Using VASP with PBEsol, we calculated the maximum shift of a host atom and density of states near the Fermi level of 14 point defects in crystals that contain yttrium. Here are the numbers.

```
crystal    crystal structure                                      defect  max. shift of a host atom (Å)  DOS within 0.4 eV of the Fermi level (states/eV per atom)
YSc2N3                 P-3m1          Sc-on-Y antisite, cell of 24 atoms                           0.06                                                        0.0
YB2C2                 P4/mbm                 Y vacancy, cell of 39 atoms                           0.09                                                        0.1
YIn3N4                 Pm-3m  N vacancy (next to 6 In), cell of 31 atoms                           0.04                                                        0.2
Y2PCl3                P4/mmm           Cl interstitial, cell of 25 atoms                           0.42                                                        0.2
Y3TlP4                 Pm-3m                 Y vacancy, cell of 31 atoms                           3.11                                                        0.3
YAs                rock salt                 Y vacancy, cell of 31 atoms                           0.03                                                        0.3
YB2                   P6/mmm            O interstitial, cell of 25 atoms                           0.43                                                        0.3
Ca2Y2As2C              P-6m2                 C vacancy, cell of 27 atoms                           0.17                                                        0.3
YCdPt                   I4mm         Pt-on-Cd antisite, cell of 27 atoms                           0.34                                                        0.4
YSe                rock salt            Y interstitial, cell of 33 atoms                           0.87                                                        0.5
YRh2             cubic Laves            H interstitial, cell of 25 atoms                           0.08                                                        0.7
Y3Si2F                 P-4m2                 F vacancy, cell of 23 atoms                           0.17                                                        0.7
NaYPd10               P6/mmm  Pd vacancy (8-fold site), cell of 35 atoms                           0.18                                                        0.8
YHg                CsCl type                 Y vacancy, cell of 31 atoms                           0.16                                                        0.9
```

In this table there is no clear relation between the density of states near the Fermi level and the maximum shift of a host atom. Looking at the maximum shift of a host atom, the Y vacancy in Y3TlP4 comes out on top with 3.11 Å, and the Y vacancy in YAs comes last with 0.03 Å.